Mean nearest-neighbour distance and surface energy of films with (100) faces: calculated values

Please find below the mean nearest-neighbour distance and surface energy of 15 films with (100) faces, which I calculated with PET-OMAD-S in UPET 0.3.1.

| crystal | crystal structure | film | mean nearest-neighbour distance (Å) | surface energy (J/m²) |
|---|---|---|---|---|
| Sn(100) | I4/mmm | 7.9 Å | 3.1587 | 0.6 |
| BaMgSi(100) | P4/nmm | 11.5 Å | 2.9407 | 0.8 |
| TeSe(100) | C2 | 22.3 Å | 2.6618 | 0.5 |
| TiCu(100) | Pnma | 7.8 Å | 2.5576 | 2.0 |
| ZrSiS(100) | P4/nmm | 8.8 Å | 2.5395 | 1.8 |
| AlGaInAs3(100) | Imm2 | 6.2 Å | 2.4912 | 0.7 |
| Al2Cu(100) | I4/mcm | 6.0 Å | 2.4767 | 1.4 |
| TiSi(100) | Pnma | 12.8 Å | 2.4548 | 2.5 |
| Cu3Se2(100) | P-42_1m | 12.5 Å | 2.3498 | 1.1 |
| Zn4CdS5(100) | I-4m2 | 5.9 Å | 2.2985 | 0.5 |
| CuBiSeO(100) | P4/nmm | 7.7 Å | 2.2665 | 0.5 |
| ZrHfN(100) | Pmn2_1 | 6.6 Å | 2.1065 | 2.3 |
| HfO2(100) | P4_2/nmc | 10.7 Å | 2.0154 | 1.2 |
| Ti2VMoN2(100) | Imm2 | 4.0 Å | 1.9732 | 2.0 |
| Li2CN2(100) | I4/mmm | 7.3 Å | 1.5386 | 0.4 |

The mean nearest-neighbour distance does not follow the surface energy in any clear way here. The 3 crystals that contain titanium have a mean surface energy of 2.2 J/m², the others one of 1.0 J/m². In the table, TiSi(100) has the highest surface energy and Li2CN2(100) the lowest surface energy, with values of 2.5 J/m² and 0.4 J/m² respectively.